## The effective electron mass, minimum direct gap and electronic permittivity of crystals of space group P4/mmm

This step of the workflow collects the effective electron mass, minimum direct gap and electronic permittivity of 9 crystals of space group P4/mmm, each calculated with PBE using Quantum ESPRESSO 7.5.

| crystal | electron mass (mₑ) | minimum direct gap (eV) | electronic relative permittivity |
|---|---|---|---|
| CsRbF2 | 0.5 | 5.210 | 2.183 |
| BaSrF4 | 0.5 | 6.614 | 2.282 |
| K2BrCl | 0.4 | 4.619 | 2.397 |
| K2PtCl4 | 1.0 | 1.841 | 2.671 |
| RbKH2 | 0.5 | 2.852 | 2.769 |
| CsRbH2 | 0.5 | 2.182 | 2.916 |
| CsAgF2 | 0.5 | 1.893 | 2.997 |
| RbNaH2 | 0.5 | 2.083 | 3.083 |
| RbLiH2 | 0.6 | 2.005 | 3.270 |

As a general tendency, the minimum direct gap and the electronic permittivity move in opposite directions: crystals whose minimum direct gap is larger usually have a lower electronic permittivity. One exception is RbNaH2 compared with K2PtCl4: its minimum direct gap is larger, 2.083 eV against 1.841 eV, but its electronic permittivity of 3.083 is higher than the 2.671 of K2PtCl4.